# Crystals with the cubic perovskite structure: minimum optical phonon frequency, formation energy and Young's modulus

For this report, 10 crystals with the cubic perovskite structure were studied. Their minimum optical phonon frequency, formation energy and Young's modulus, as calculated with PBEsol in VASP, are shown in the table.

| crystal | min. optical phonon at Γ (cm⁻¹) | formation energy (eV/atom) | Young's modulus (GPa) |
|---|---|---|---|
| TlPbBr3 | −49.6 | −0.85 | 18 |
| TlGeI3 | −35.2 | −0.54 | 31 |
| KPtF3 | 51.6 | −1.55 | 34 |
| CsSnF3 | −171.6 | −2.47 | 48 |
| SrHfS3 | −79.9 | −1.73 | 105 |
| CaCuH3 | 152.2 | −0.38 | 128 |
| TaClF3 | −102.8 | −2.13 | 132 |
| CaFeH3 | 217.8 | −0.40 | 177 |
| HfPbO3 | −111.8 | −2.63 | 238 |
| LaScO3 | −159.3 | −3.44 | 243 |

The formation energy and the minimum optical phonon frequency seem to follow each other: in most cases, a crystal with a higher formation energy also has a higher minimum optical phonon frequency. TlPbBr3 departs from this tendency: its formation energy is higher than that of KPtF3 (−0.85 eV/atom against −1.55 eV/atom), yet its minimum optical phonon frequency is lower (−49.6 cm⁻¹ against 51.6 cm⁻¹). Among these crystals, the minimum optical phonon frequency is highest for CaFeH3 (217.8 cm⁻¹) and lowest for CsSnF3 (−171.6 cm⁻¹). A negative entry in the phonon table should be read as an imaginary frequency. Its presence tells us that this form of the structure is not stable.